## Band gap, mean nearest-neighbour distance and density in a set of crystals of space group C2/m

Using VASP with r2SCAN+D4, we calculated the band gap, mean nearest-neighbour distance and density for 12 crystals of space group C2/m. The table shows what came out. We list the mean atomic mass for reference. It is worked out from the formula, not from the calculations.

\begin{tabular}{lrrrr}
\hline
crystal & mean atomic mass (u) & band gap (eV) & mean nearest-neighbour distance (Å) & density (g/cm³) \\
\hline
MgZnO2 & 30.42 & 2.8 & 2.0926 & 5.4 \\
Ga2S5 & 42.82 & 1.7 & 2.2689 & 3.3 \\
As2Se3 & 77.35 & 0.8 & 2.4821 & 5.3 \\
BiS2 & 91.03 & 1.3 & 2.4341 & 6.3 \\
SbBr3 & 90.37 & 2.5 & 2.8155 & 4.4 \\
GaSe & 74.35 & 1.1 & 2.4510 & 4.8 \\
BiBr & 144.44 & 0.9 & 2.9415 & 6.8 \\
Hg3Bi2S2Cl8 & 91.16 & 3.4 & 2.5888 & 5.7 \\
Zn3Bi2S2Cl8 & 64.12 & 3.0 & 2.5365 & 4.5 \\
Mg3Bi2S2Cl8 & 55.91 & 2.3 & 2.5782 & 3.8 \\
BiCl & 122.22 & 0.7 & 2.8310 & 6.4 \\
AlSe & 52.98 & 1.6 & 2.4500 & 3.3 \\
\hline
\end{tabular}

Crystals with a larger mean nearest-neighbour distance mostly have a higher mean atomic mass as well. Not every pair fits. Mg3Bi2S2Cl8 has a mean nearest-neighbour distance of 2.5782 Å and BiS2 one of 2.4341 Å, so the mean nearest-neighbour distance of Mg3Bi2S2Cl8 is larger, but the mean atomic mass of Mg3Bi2S2Cl8 is lower: 55.91 u, compared with 91.03 u for BiS2. Of the crystals in the table, BiBr has the largest mean nearest-neighbour distance, at 2.9415 Å, and MgZnO2 has the smallest mean nearest-neighbour distance, at 2.0926 Å.